Using VASP 6.6.1 at the PBEsol level, we obtained the volume per atom, formation energy and bulk modulus of 9 crystals with the antifluorite structure, as listed below.

```json
[
  {"crystal": "Mg2Ni", "volume per atom (Å³)": 18.7, "formation energy (eV/atom)": 0.090, "bulk modulus (GPa)": 57.4},
  {"crystal": "Cd2Pt", "volume per atom (Å³)": 21.2, "formation energy (eV/atom)": -0.163, "bulk modulus (GPa)": 98.3},
  {"crystal": "Al2Ru", "volume per atom (Å³)": 16.4, "formation energy (eV/atom)": -0.292, "bulk modulus (GPa)": 135.1},
  {"crystal": "Ca2Pb", "volume per atom (Å³)": 35.6, "formation energy (eV/atom)": -0.546, "bulk modulus (GPa)": 30.8},
  {"crystal": "Co2P", "volume per atom (Å³)": 11.0, "formation energy (eV/atom)": -0.664, "bulk modulus (GPa)": 247.9},
  {"crystal": "Rb2Te", "volume per atom (Å³)": 50.1, "formation energy (eV/atom)": -0.986, "bulk modulus (GPa)": 12.8},
  {"crystal": "Rb2S", "volume per atom (Å³)": 37.7, "formation energy (eV/atom)": -1.035, "bulk modulus (GPa)": 17.6},
  {"crystal": "Rb2Se", "volume per atom (Å³)": 42.0, "formation energy (eV/atom)": -1.057, "bulk modulus (GPa)": 15.4},
  {"crystal": "Li2S", "volume per atom (Å³)": 15.1, "formation energy (eV/atom)": -1.360, "bulk modulus (GPa)": 42.5}
]
```

- Across the table, volume per atom and bulk modulus broadly move in opposite directions.
- Exceptions do occur. Cd2Pt has a larger volume per atom than Li2S (21.2 Å³ against 15.1 Å³), yet its bulk modulus is higher (98.3 GPa against 42.5 GPa).
- Of all entries, Co2P has the highest bulk modulus (247.9 GPa) and Rb2Te the lowest (12.8 GPa).
- Down the group, the bulk modulus decreases monotonically (Rb2S 17.6 GPa, Rb2Se 15.4 GPa, Rb2Te 12.8 GPa).